Table of ionisation energy, electron affinity and minimum direct gap for films that contain oxygen

The table below lists ionisation energy, electron affinity and minimum direct gap for 15 films that contain oxygen. All values were calculated with LDA in GPAW 26.7.0. The crystal structures had been relaxed beforehand with r2SCAN, a different method from the one used here.

```json
[
  {"crystal": "Ta2O5(001)", "crystal structure": "C2/c", "film": "8.0 Å", "ionisation energy (eV)": 8.60, "electron affinity (eV)": 5.73, "minimum direct gap (eV)": 2.9},
  {"crystal": "SiO2(0001)", "crystal structure": "P3_221", "film": "10.9 Å", "ionisation energy (eV)": 8.37, "electron affinity (eV)": 4.44, "minimum direct gap (eV)": 4.0},
  {"crystal": "TiO2(010)", "crystal structure": "Pbca", "film": "13.8 Å", "ionisation energy (eV)": 8.05, "electron affinity (eV)": 5.80, "minimum direct gap (eV)": 2.2},
  {"crystal": "HfSnO4(001)", "crystal structure": "P2_1/c", "film": "5.3 Å", "ionisation energy (eV)": 7.14, "electron affinity (eV)": 4.81, "minimum direct gap (eV)": 2.3},
  {"crystal": "NbBiO4(110)", "crystal structure": "Cmc2_1", "film": "7.6 Å", "ionisation energy (eV)": 7.07, "electron affinity (eV)": 4.85, "minimum direct gap (eV)": 2.4},
  {"crystal": "BSbO4(100)", "crystal structure": "I-4", "film": "7.2 Å", "ionisation energy (eV)": 6.75, "electron affinity (eV)": 4.11, "minimum direct gap (eV)": 2.8},
  {"crystal": "Zn2AgBO4(100)", "crystal structure": "I-42m", "film": "11.8 Å", "ionisation energy (eV)": 6.74, "electron affinity (eV)": 6.11, "minimum direct gap (eV)": 0.6},
  {"crystal": "ZrHfO4(010)", "crystal structure": "Pmmn", "film": "3.6 Å", "ionisation energy (eV)": 6.62, "electron affinity (eV)": 3.13, "minimum direct gap (eV)": 3.6},
  {"crystal": "SiGeO4(001)", "crystal structure": "P-42_1m", "film": "16.8 Å", "ionisation energy (eV)": 6.41, "electron affinity (eV)": 5.55, "minimum direct gap (eV)": 0.9},
  {"crystal": "PbSO3(010)", "crystal structure": "P2_1/m", "film": "10.8 Å", "ionisation energy (eV)": 6.05, "electron affinity (eV)": 3.20, "minimum direct gap (eV)": 2.9},
  {"crystal": "SrSO3(010)", "crystal structure": "P2_1/m", "film": "5.3 Å", "ionisation energy (eV)": 6.03, "electron affinity (eV)": 1.95, "minimum direct gap (eV)": 4.5},
  {"crystal": "CaRu2O6(11-20)", "crystal structure": "P-31m", "film": "10.4 Å", "ionisation energy (eV)": 5.63, "electron affinity (eV)": 5.39, "minimum direct gap (eV)": 0.3},
  {"crystal": "Bi2O3(010)", "crystal structure": "P2_1/c", "film": "8.1 Å", "ionisation energy (eV)": 5.05, "electron affinity (eV)": 2.61, "minimum direct gap (eV)": 2.6},
  {"crystal": "Mg5ZnO6(010)", "crystal structure": "Cmmm", "film": "12.7 Å", "ionisation energy (eV)": 4.70, "electron affinity (eV)": 2.27, "minimum direct gap (eV)": 3.5},
  {"crystal": "BaO(001)", "crystal structure": "rock salt", "film": "13.7 Å", "ionisation energy (eV)": 3.47, "electron affinity (eV)": 1.46, "minimum direct gap (eV)": 2.1}
]
```

The highest ionisation energy belongs to Ta2O5(001), with 8.60 eV. The lowest belongs to BaO(001), with 3.47 eV. Crystals with a larger electron affinity mostly have a higher ionisation energy as well. It is a tendency, not a strict rule. Zn2AgBO4(100) and SiO2(0001) go against this. Zn2AgBO4(100) has the larger electron affinity, 6.11 eV against 4.44 eV. Yet its ionisation energy is lower, 6.74 eV against 8.37 eV.